## Calculated density and mean nearest-neighbour distance of crystals of space group R3m

Calculations with vdW-DF-C09 in SIESTA give the density and mean nearest-neighbour distance listed below for 10 crystals of space group R3m. The mean atomic mass follows from the chemical formula alone and is not a result of the calculations.

```
crystal     density (g/cm³)  mean nearest-neighbour distance (Å)  mean atomic mass (u)
WC                     15.6                               2.1835                  97.9
Hf3N2                  13.6                               2.2430                 112.7
In2PN                   5.5                               2.2899                  68.7
In2AsN                  6.0                               2.3136                  79.6
GaIn4As3N2              5.8                               2.3142                  78.2
In2SbN                  6.2                               2.3691                  91.4
Pt4Si3Ge               12.7                               2.5109                 117.2
GaIn3As2P2              5.0                               2.5359                  78.2
In8SbAs2P5              5.0                               2.5922                  84.1
Hg4SnTeSe4              9.2                               2.8694                 136.5
```

In most cases, the crystals with a higher density are also those with a higher mean atomic mass. The tendency does not hold for every pair. For WC, the density is higher than for Hg4SnTeSe4 (15.6 g/cm³ and 9.2 g/cm³), but the mean atomic mass is lower (97.9 u and 136.5 u). The heavier atoms of Hg4SnTeSe4 would by themselves raise its density. Its volume per atom, however, is 24.56 Å³, against 10.41 Å³ for WC, and this is what makes Hg4SnTeSe4 the less dense of the two. For In2PN 5.5 g/cm³, In2AsN 6.0 g/cm³, In2SbN 6.2 g/cm³, where one element is replaced by the next one down its group, the density increases at each step. For the 6 crystals that contain indium, the density averages 5.6 g/cm³. The other crystals average 12.8 g/cm³.